None of the numbers in this table were measured. They are the density, mean nearest-neighbour distance and formation energy of 9 crystals of three elements, computed with MS2 in GPAW.

| crystal | structure | density (g/cm³) | mean nearest-neighbour distance (Å) | formation energy (eV/atom) |
|---|---|---|---|---|
| Al2PN | R3m | 2.726 | 2.0297 | -0.7486 |
| VCu3S4 | P-43m | 3.967 | 2.2478 | -0.5618 |
| ScGaN2 | P3m1 | 4.521 | 2.0081 | -1.0251 |
| Ga3As2P | P3m1 | 4.860 | 2.4186 | -0.3567 |
| Al2CdTe4 | I-4 | 4.964 | 2.6568 | -0.4908 |
| GaInSb2 | P3m1 | 5.654 | 2.6947 | -0.0822 |
| ScAuSi | half-Heusler | 7.702 | 2.6640 | -0.6066 |
| Pb2SeS | P4/mmm | 7.938 | 3.0161 | -0.5166 |
| ZrGaAu | half-Heusler | 9.804 | 2.7002 | -0.6347 |

The density and the mean nearest-neighbour distance are broadly linked, in that crystals with a higher density mostly show a larger mean nearest-neighbour distance. One exception is ScGaN2. Its density of 4.521 g/cm³ is higher than the 2.726 g/cm³ of Al2PN, but its mean nearest-neighbour distance, at 2.0081 Å, is smaller than that of Al2PN, at 2.0297 Å. Of all the crystals in the table, Pb2SeS has the largest mean nearest-neighbour distance, at 3.0161 Å, and ScGaN2 has the smallest, at 2.0081 Å.